GPAW 26.7.0 was used with PBEsol to calculate the distance to the site's neighbours, change in volume per atom and gap between filled and empty levels of the 8 carbon-doped crystals that contain germanium tabulated below.

| crystal | crystal structure | defect | mean distance to neighbours (Å) | change in volume (%) | gap between filled and empty levels (eV) |
|---|---|---|---|---|---|
| Si2Ge | P-3m1 | C-doped, cell of 24 atoms | 2.06 | -5.12 | 0.09 |
| Si3Ge4Sn | Cm | C-doped, cell of 32 atoms | 2.01 | -4.22 | 0.00 |
| SiGe7 | Amm2 | C-doped, cell of 32 atoms | 2.08 | -3.88 | 0.00 |
| SiGe | wurtzite | C-doped, cell of 48 atoms | 2.00 | -2.88 | 0.26 |
| Si3Ge | Cmcm | C-doped, +2.4% biaxial strain in the (010) plane, cell of 32 atoms | 2.03 | -2.88 | 0.00 |
| Ge6Te5S | P1 | C-doped, cell of 24 atoms | 2.84 | -2.72 | 0.14 |
| GeSnTe2 | R3m | C-doped, cell of 32 atoms | 2.87 | -1.57 | 0.14 |
| Ge2TeS | Cm | C-doped, cell of 32 atoms | 2.81 | -1.53 | 0.29 |

As a rule, though not without exception, a larger gap between filled and empty levels is accompanied by a larger change in volume per atom in this set. C-doped Si2Ge and C-doped SiGe7 go against this tendency. The gap between filled and empty levels of C-doped Si2Ge is larger (0.09 eV compared with 0.00 eV), but its change in volume per atom, at -5.12 %, is smaller than the -3.88 % of C-doped SiGe7.